For 9 crystals of space group P3m1, the elastic constant C33 and elastic constant C11 were calculated with PET-MAD-S 1.6 using UPET, and the results are collected in the following table. Unlike the other columns, the mean atomic mass does not come from the calculations. It is fixed by the formula of each crystal.

| crystal | C33 (GPa) | C11 (GPa) | mean atomic mass (u) |
|---|---|---|---|
| Si3Sn4C | 139 | 26.65 | 71.39 |
| AlAuSe2 | 58 | 57.22 | 95.47 |
| Cd3HgTe2S2 | 77 | 64.02 | 107.14 |
| Mg2HgTe2S | 74 | 65.35 | 89.41 |
| Cu4TeSeS2 | 122 | 95.58 | 65.61 |
| NbSiSnC | 357 | 107.64 | 62.93 |
| InTlN2 | 192 | 182.96 | 86.80 |
| TaWMo3P5 | 424 | 320.94 | 80.75 |
| ZrHf2C2N | 415 | 441.48 | 81.04 |

Among all entries, the highest elastic constant C11 is found for ZrHf2C2N and the lowest elastic constant C11 for Si3Sn4C, with values of 441.48 GPa and 26.65 GPa respectively. In these crystals, a higher elastic constant C33 generally goes along with a higher elastic constant C11. A counterexample is provided by Si3Sn4C, whose elastic constant C33 of 139 GPa is higher than the 74 GPa of Mg2HgTe2S, while its elastic constant C11 of 26.65 GPa is lower than that of Mg2HgTe2S, which is 65.35 GPa.